**Exercise: band gap and mean nearest-neighbour distance for a set of crystals that contain sulfur**

For this exercise we take 8 crystals that contain sulfur and tabulate their band gap and mean nearest-neighbour distance. Every value was calculated with PW91, using SIESTA 5.4.2.

| crystal | structure | band gap (eV) | mean nearest-neighbour distance (Å) |
|---|---|---|---|
| Hg5SeS4 | R3m | 0.000 | 2.58 |
| Cd6Se5S | C2/m | 0.000 | 2.81 |
| Mg4TeSe2S | Pmm2 | 1.837 | 2.61 |
| NaNbS2 | P6_3/mmc | 0.625 | 2.60 |
| KNbS2 | P6_3/mmc | 0.797 | 2.68 |
| Mg4As2S | P3m1 | 0.000 | 2.50 |
| Cd4Se3S | R3m | 0.620 | 2.64 |
| Cd2SeS | R-3m | 0.000 | 2.79 |

The largest mean nearest-neighbour distance in the table belongs to Cd6Se5S, at 2.81 Å, and the smallest to Mg4As2S, at 2.50 Å. No clear tendency links the band gaps to the mean nearest-neighbour distances of these crystals.